This table covers ionisation energy, band gap and electron affinity for 9 films that contain hafnium. The numbers come from calculations. They were run in VASP 6.6.1 with HSE06. A separate method was used for the structures. They were relaxed with PBEsol first.

| crystal | crystal structure | film | ionisation energy (eV) | band gap (eV) | electron affinity (eV) |
|---|---|---|---|---|---|
| HfPtGe(110) | half-Heusler | 10.8 Å | 4.452 | 0.3 | 4.13 |
| RbHfAgTe3(010) | P2_1/m | 12.5 Å | 5.128 | 1.6 | 3.51 |
| Hf3Se2O4(001) | – | 8 Å, Se at the surface | 6.304 | 1.8 | 4.53 |
| BaHfN2(11-20) | R3m | 3.6 Å | 3.673 | 1.9 | 1.80 |
| Hf3S2O4(001) | – | 8 Å, S at the surface | 7.294 | 2.6 | 4.65 |
| Hf2Ti2SeO7(100) | – | 8 Å, Se at the surface | 7.818 | 3.9 | 3.87 |
| HfTiO4(100) | C2/m | 12.1 Å | 8.446 | 4.7 | 3.74 |
| HfO2(001) | – | 8 Å, O at the surface | 8.323 | 5.8 | 2.54 |
| HfSiO4(110) | I4_1/amd | 9.3 Å | 9.085 | 6.1 | 2.98 |

The band gap tends to follow the ionisation energy. Crystals whose ionisation energy is higher mostly have a band gap that is larger. Not every pair fits. RbHfAgTe3(010) has the higher ionisation energy, 5.128 eV compared with 3.673 eV for BaHfN2(11-20). Its band gap, 1.6 eV, is smaller than the 1.9 eV of BaHfN2(11-20).

HfSiO4(110) has the highest ionisation energy in the table, at 9.085 eV. BaHfN2(11-20) has the lowest, at 3.673 eV. 6 of the crystals contain oxygen. Their mean ionisation energy is 7.878 eV. For the others it is 4.418 eV.